**Band gaps of crystals with the wurtzite structure**

The entries in the table are the band gaps of 8 crystals with the wurtzite structure, computed with G0W0@PBE in ABINIT 10.8.3. The geometries entering these calculations come from an earlier relaxation with PBE. No calculation enters the mean atomic mass. It follows from the formula of each crystal.

```
crystal  band gap (eV)  mean atomic mass (u)
AlP              2.783                  29.0
LiBr             7.268                  43.4
ZnS              3.170                  48.7
CuCl             1.282                  49.5
CdS              2.106                  72.2
InP              1.066                  72.9
CdSe             1.149                  95.7
CdTe             1.296                 120.0
```

The largest band gap in the table belongs to LiBr (7.268 eV), the smallest to InP (1.066 eV). There is a general tendency in the table for the mean atomic mass to be lower when the band gap is larger. CdTe and InP show that the rule can fail. The band gap is larger for CdTe (1.296 eV) than for InP (1.066 eV), whereas the mean atomic mass is higher for CdTe (120.0 u) than for InP (72.9 u). Down one group of the periodic table, the band gap changes direction along the way: CdS 2.106 eV, CdSe 1.149 eV, CdTe 1.296 eV. With 1.282 eV and 1.296 eV, CuCl and CdTe are close in band gap, yet their mean atomic mass is 49.5 u and 120.0 u respectively.